**Band gap, mean nearest-neighbour distance and net spin moment per atom across crystals of space group Cm**

For 6 crystals of space group Cm, the table gives the band gap, mean nearest-neighbour distance and net spin moment per atom as calculated with PBEsol in VASP.

```
crystal    band gap (eV)  mean nearest-neighbour distance (Å)  net moment per atom (μB)
Li2Mn3Te4           0.00                               2.7052                     1.590
ZrTiCu2             0.00                               2.6191                     0.039
CoNi2Ag3            0.00                               2.4978                     0.428
NbVSe5              0.00                               2.3503                     0.112
MnFe2CoB2           0.00                               2.1057                     0.830
Ta2FeBiO8           0.15                               1.9850                     0.417
```

The largest mean nearest-neighbour distance belongs to Li2Mn3Te4, with 2.7052 Å. At the other end, the mean nearest-neighbour distance of Ta2FeBiO8 is smallest, with 1.9850 Å. In most cases, the crystal with the larger mean nearest-neighbour distance has the smaller band gap.